The table holds 10 films with (10-10) faces. It lists their ionisation energy, electron affinity and band gap. VASP was used to compute these with LDA. The crystal structures were relaxed beforehand with PBE.

```
crystal         crystal structure              film  ionisation energy (eV)  electron affinity (eV)  band gap (eV)
SiGe3(10-10)               P6_3mc  10.4 Å, H-capped                   4.550                    3.87          0.684
InSb(10-10)              wurtzite            16.2 Å                   4.722                    4.51          0.214
BP(10-10)                wurtzite            16.6 Å                   5.116                    4.71          0.407
GaAs(10-10)              wurtzite            10.6 Å                   5.131                    4.40          0.734
AlIn5N6(10-10)               P31m            15.8 Å                   5.683                    5.23          0.453
ScInS3(10-10)            P6_3/mmc            14.4 Å                   5.796                    5.02          0.774
AlN(10-10)               wurtzite            10.8 Å                   5.942                    3.33          2.609
MgZnSe2(10-10)             P6_3mc            10.8 Å                   6.002                    4.39          1.612
GaN(10-10)               wurtzite            11.2 Å                   6.009                    4.59          1.419
ZnO(10-10)               wurtzite             8.5 Å                   6.235                    5.24          0.999
```

Crystals with a larger band gap mostly have a higher ionisation energy as well. This is a tendency, not a strict rule. Compare AlN(10-10) with ZnO(10-10). The band gap is larger for AlN(10-10), at 2.609 eV against 0.999 eV. The ionisation energy of AlN(10-10), 5.942 eV, is nevertheless lower than that of ZnO(10-10), 6.235 eV.